**Computed formation energy and band gap: crystals that contain lead**

The table lists formation energy and band gap for 9 crystals that contain lead, calculated with PBE in VASP 6.6.1.

| crystal | formation energy (eV/atom) | band gap (eV) |
|---|---|---|
| MgPbTeSe (R3m) | -0.7177 | 0.55 |
| Cs2SnPbI5Cl (Pmmm) | -1.1336 | 1.03 |
| WSi2PbO8 (Pm) | -2.0070 | 0.49 |
| Pb2BiSbS6 (C2/m) | -0.2003 | 0.00 |
| Pb3Te2Se (P3m1) | -0.3081 | 0.67 |
| Pb3TeSe2 (C2/m) | -0.5079 | 0.54 |
| BaSrHfPbO6 (F-43m) | -2.5100 | 2.12 |
| PtSnPbC (P3m1) | 0.5759 | 0.00 |
| PbSnS2 (R-3m) | -0.4693 | 0.00 |

A smaller band gap is mostly found in crystals whose formation energy is higher. Compare Pb3Te2Se and WSi2PbO8: the formation energy is higher for Pb3Te2Se (-0.3081 eV/atom, against -2.0070 eV/atom), but the band gap is larger (0.67 eV, against 0.49 eV).